# Formation energy, density and mean nearest-neighbour distance across crystals of space group P3m1

Below are 13 crystals of space group P3m1. The formation energy, density and mean nearest-neighbour distance shown for them are PBEsol results from VASP. The mean atomic mass is not a calculated result. It follows directly from the formula.

```
crystal	mean atomic mass (u)	formation energy (eV/atom)	density (g/cm³)	mean nearest-neighbour distance (Å)
Mg4TeS3	40	-1.230	2.7	2.483
Al3Ga3Sb5As	81	-0.132	4.8	2.603
Zn2BeTeSe2	71	-0.574	5.3	2.363
Mg2HgPbSe4	97	-0.700	5.4	2.633
Ti2NiCN2	32	-0.870	5.5	1.978
TaSi5SnC5	42	0.181	5.5	1.954
Ga4AsN3	49	-0.291	6.0	2.010
TiTeSe	85	-0.938	6.0	2.600
Ge9Sn4Pb3	109	0.189	6.3	2.611
TiTa2V5C4	59	-0.526	8.5	2.052
BaSrPt2AsP	120	-1.011	8.5	2.713
MnCrBiP	87	0.032	8.7	2.457
In4Au3Sn2	143	-0.225	10.0	2.839
```

In the table, In4Au3Sn2 has the largest mean nearest-neighbour distance. That value is 2.839 Å. At the other end sits TaSi5SnC5, with 1.954 Å. Put the mean atomic mass next to the mean nearest-neighbour distance. Where the mean atomic mass is higher, the mean nearest-neighbour distance is mostly larger as well. Compare TiTa2V5C4 with Mg4TeS3. The mean atomic mass is 59 u for TiTa2V5C4 and 40 u for Mg4TeS3. The mean nearest-neighbour distance is 2.052 Å for TiTa2V5C4 and 2.483 Å for Mg4TeS3. So here the trend breaks, since the mean nearest-neighbour distance of TiTa2V5C4 is smaller. One more exception involves MnCrBiP and Al3Ga3Sb5As. On mean atomic mass, MnCrBiP is ahead with the higher value: 87 u against 81 u. On mean nearest-neighbour distance, though, MnCrBiP comes out smaller: 2.457 Å against 2.603 Å.

Whether all of these crystals can be made is a separate question. Calculations like these do not answer it. Some of the crystals exist only on paper.